Below are lattice parameter c, band gap and mean nearest-neighbour distance for 7 crystals of space group P-3m1 that contain fluorine. These are calculated values, obtained with AM05 in VASP.

| crystal | c (Å) | band gap (eV) | mean nearest-neighbour distance (Å) |
|---|---|---|---|
| K2TiF6 | 4.72 | 4.87 | 2.10 |
| TiTl2F6 | 4.89 | 3.89 | 2.13 |
| Na2LiFeF6 | 4.95 | 1.30 | 2.04 |
| K2LiFeF6 | 5.04 | 1.27 | 2.14 |
| Rb2LiFeF6 | 5.09 | 1.32 | 2.17 |
| LiTl2FeF6 | 5.11 | 1.31 | 2.16 |
| Cs2LiFeF6 | 5.15 | 1.37 | 2.20 |

Where the lattice parameter c is larger, the mean nearest-neighbour distance is mostly larger too. Compare Na2LiFeF6 with K2TiF6. The lattice parameter c is 4.95 Å for Na2LiFeF6 and 4.72 Å for K2TiF6. The mean nearest-neighbour distance is 2.04 Å for Na2LiFeF6 and 2.10 Å for K2TiF6, so Na2LiFeF6 has the smaller mean nearest-neighbour distance despite its larger lattice parameter c. The mean nearest-neighbour distance grows at each step down the group in the series Na2LiFeF6 2.04 Å, K2LiFeF6 2.14 Å, Rb2LiFeF6 2.17 Å, Cs2LiFeF6 2.20 Å.